**Calculated density and minimum optical phonon frequency of crystals of space group Cmmm**

Each of the 9 crystals of space group Cmmm in this table comes with its density and minimum optical phonon frequency, as calculated with SevenNet-0 in SevenNet 0.13.0.

```
crystal,density (g/cm³),min. optical phonon at Γ (cm⁻¹)
La2ScAl3O9,5.703,-230.87
Sr3HfPb2O9,7.250,-157.78
K2AgF4,3.199,-137.84
Na2AgF4,3.354,-96.41
TiGeSe4,5.007,-71.55
Li2AgF4,3.639,-68.87
CoNiF4,4.555,60.89
PtIrO4,11.180,108.31
SiGe2SnO8,5.822,154.05
```

Sorting the crystals by minimum optical phonon frequency does not bring any clear order to their densities. Down the group, the minimum optical phonon frequency drops steadily: Li2AgF4 -68.87 cm⁻¹, Na2AgF4 -96.41 cm⁻¹, K2AgF4 -137.84 cm⁻¹. If you spot a negative phonon frequency in the table, read it as an imaginary frequency. Its presence means the structure is not stable as it stands.